**Computed mean nearest-neighbour distance, minimum optical phonon frequency, shear modulus and maximum zone-centre phonon frequency without LO shift for a set of crystals of space group Imm2**

The following table gives calculated values for the mean nearest-neighbour distance, minimum optical phonon frequency, shear modulus and maximum zone-centre phonon frequency without LO shift of 13 crystals of space group Imm2. The calculations were carried out in GPAW with PBEsol.

```
crystal	mean nearest-neighbour distance (Å)	min. optical phonon at Γ (cm⁻¹)	shear modulus (GPa)	max. phonon at Γ, no LO shift (cm⁻¹)
TaNbBi2	2.849	81.74	50.04	214.9
GaIn4Sb5	2.747	35.41	22.46	204.4
In3Sb2As	2.695	39.87	22.68	210.8
In5Sb2As3	2.663	34.52	24.31	217.9
AlGa2Sb3	2.648	54.58	30.58	310.8
TiCrSi2	2.473	165.77	83.47	473.1
AlGa2As3	2.461	73.90	40.88	355.8
MnCd2S3	2.424	50.68	16.86	306.8
Si4GeSn	2.424	71.69	49.60	458.5
SiGe2	2.413	82.40	53.83	404.0
SiGe	2.393	96.17	55.81	479.5
CsTlP2S6	2.296	23.17	4.81	636.4
Si2GeSnC2	2.044	90.83	68.74	845.3
```

In most cases, a crystal whose shear modulus is higher also has a minimum optical phonon frequency that is higher. The tendency does not hold for every pair. Compare In5Sb2As3 and MnCd2S3: In5Sb2As3 has the higher shear modulus (24.31 GPa against 16.86 GPa), while its minimum optical phonon frequency is lower (34.52 cm⁻¹ against 50.68 cm⁻¹).

Of the crystals in the table, TiCrSi2 has the highest shear modulus, 83.47 GPa, and CsTlP2S6 has the lowest, 4.81 GPa. The 5 crystals that contain silicon have a mean shear modulus of 62.29 GPa, while the others have a mean of 26.58 GPa.